Calculated band gap, effective hole mass, ionisation energy and electron affinity of sheets that contain tin

Calculations with r2SCAN+D3(BJ) in GPAW provided the band gap, effective hole mass, ionisation energy and electron affinity of the 9 sheets that contain tin listed here.

\begin{tabular}{lrrrrr}
\hline
crystal & form & band gap (eV) & hole mass (mₑ) & ionisation energy (eV) & electron affinity (eV) \\
\hline
SnSe2 & single layer & 1.13 & 0.37 & 6.33 & 5.202 \\
ZrSn2S6 & single layer & 1.36 & 0.41 & 6.98 & 5.623 \\
ZrSn3Se8 & single layer & 0.56 & 0.41 & 6.36 & 5.805 \\
GeSn3S8 & 2 layers & 1.49 & 0.42 & 6.92 & 5.431 \\
ZrHfSn2S8 & 2 layers & 1.61 & 0.43 & 6.96 & 5.349 \\
Sn4TeSe4S3 & single layer & 1.02 & 0.44 & 6.26 & 5.239 \\
Pt2SnSe4S2 & single layer & 1.93 & 0.99 & 6.27 & 4.345 \\
SnS2 & 5 layers & 1.85 & 2.66 & 7.02 & 5.167 \\
SnO2 & single layer & 3.45 & 3.46 & 8.75 & 5.298 \\
\hline
\end{tabular}

In general, the effective hole mass is larger where the band gap is larger. ZrSn2S6 does not follow this tendency: its band gap is larger than that of Sn4TeSe4S3 (1.36 eV compared with 1.02 eV), yet its effective hole mass is smaller (0.41 mₑ compared with 0.44 mₑ). Of the crystals in the table, 4 contain selenium. Their mean band gap is 1.16 eV, while the others average 1.95 eV.